For 8 crystals of space group P-3m1, the band gaps were calculated with PBEsol using Elk 10.4.9. The results are given in the table. The column of mean atomic masses follows from the formulas and requires no calculation of the crystals.

| crystal | band gap (eV) | mean atomic mass (u) |
|---|---|---|
| Sr3As2 | 0.55 | 82.5 |
| Pt2Si3 | 0.00 | 94.9 |
| Sc2InN3 | 0.97 | 41.1 |
| SrSi2Sn2 | 0.00 | 76.2 |
| NbMo2 | 0.00 | 94.9 |
| Sc2O3 | 3.43 | 27.6 |
| GaIn2N3 | 0.43 | 56.9 |
| YAl2N3 | 0.52 | 30.8 |

Crystals with a higher mean atomic mass tend to have a smaller band gap, although not without exception. Compared with GaIn2N3, Sr3As2 has a higher mean atomic mass (82.5 u against 56.9 u) and nevertheless a larger band gap (0.55 eV against 0.43 eV).

As is usual for PBEsol, the calculated band gaps are expected to be smaller than measured gaps.